Each row is one of 11 point defects in crystals that contain oxygen. The columns hold the defect formation energy, maximum shift of a host atom and gap between filled and empty levels. We calculated them in the unnamed plane-wave code with PBEsol.

```
crystal     crystal structure                                                                     defect  defect formation energy (eV)  max. shift of a host atom (Å)  gap between filled and empty levels (eV)
Ca2VO3                   C2/m                         O vacancy (next to 3 Ca and 3 V), cell of 47 atoms                           5.8                          0.062                                      0.62
MgO                 rock salt                                                O vacancy, cell of 53 atoms                           1.2                          0.012                                      2.47
SrTiGeO5               P2_1/c                                  O vacancy (site 4 of 5), cell of 31 atoms                           5.6                          0.212                                      0.00
SrRuTeO6                 P312                                                O vacancy, cell of 26 atoms                           2.8                          0.251                                      0.16
Cd2SnO4                  Pbam                                          Cd interstitial, cell of 29 atoms                           3.8                          0.340                                      0.00
Na3VO4                  I-42m  H interstitial, +2.4% biaxial strain in the (001) plane, cell of 33 atoms                           1.2                          0.449                                      0.53
Al2Ga2SiO8               C2/m                                          Li interstitial, cell of 40 atoms                           0.5                          0.188                                      0.00
Sr2HfTiO6                I4/m                                               Sr vacancy, cell of 39 atoms                           8.9                          0.232                                      0.00
Y2ScAlO6                   R3                   O vacancy (next to 1 Al, 1 Sc and 2 Y), cell of 39 atoms                           6.6                          0.066                                      1.48
SrCaTi2O6               I-42m                                        Sr-on-Ca antisite, cell of 40 atoms                          -0.1                          0.103                                      2.21
HfO2                 P4_2/nmc                                          Hf interstitial, cell of 49 atoms                          14.9                          0.168                                      0.91
```

Compare the maximum shift of a host atom with the gap between filled and empty levels. On the whole, a larger maximum shift of a host atom comes with a smaller gap between filled and empty levels. The tendency does not always hold. For the H interstitial in Na3VO4 the maximum shift of a host atom is 0.449 Å, for the O vacancy in SrTiGeO5 it is 0.212 Å. The gap between filled and empty levels of the H interstitial in Na3VO4 is 0.53 eV, which is larger than the 0.00 eV of the O vacancy in SrTiGeO5. The largest maximum shift of a host atom belongs to the H interstitial in Na3VO4 (0.449 Å). The smallest maximum shift of a host atom belongs to the O vacancy in MgO (0.012 Å).

We treat the defects as neutral. Atoms added or removed are exchanged with the pure elements, and the energies are given on that basis.